### Crystals of space group I4/m: mean nearest-neighbour distance and density

The table lists the mean nearest-neighbour distance and density of 12 crystals of space group I4/m, calculated with PET-MAD-S 1.6 in UPET 0.3.1. The mean atomic mass is not a calculated result. It follows from the chemical formula.

| crystal | mean atomic mass (u) | mean nearest-neighbour distance (Å) | density (g/cm³) |
|---|---|---|---|
| ScAg4 | 95.29 | 2.9277 | 8.9 |
| Nb5Te4 | 108.33 | 2.8407 | 8.0 |
| TiAu4 | 167.15 | 2.8350 | 16.3 |
| ZnCu4 | 63.91 | 2.5398 | 9.0 |
| Ba2CaWO6 | 59.46 | 2.1452 | 6.7 |
| Nb4N5 | 49.07 | 2.1084 | 7.3 |
| Sr2HfTiO6 | 49.76 | 2.1036 | 6.5 |
| Ti4NbN5 | 35.44 | 2.0975 | 6.0 |
| CuWPb2O6 | 75.78 | 2.0795 | 9.8 |
| La2ScAlO6 | 44.58 | 2.0358 | 6.2 |
| Li4NbO4 | 20.52 | 1.9227 | 3.2 |
| Li4RhH4 | 14.97 | 1.8211 | 2.8 |

For most crystals, the larger the mean nearest-neighbour distance, the higher the mean atomic mass. Nb4N5 and CuWPb2O6 go against this. Nb4N5 has the larger mean nearest-neighbour distance (2.1084 Å against 2.0795 Å), yet its mean atomic mass, 49.07 u, is lower than that of CuWPb2O6, 75.78 u. At 2.9277 Å, the mean nearest-neighbour distance of ScAg4 is the largest in the table. At 1.8211 Å, that of Li4RhH4 is the smallest.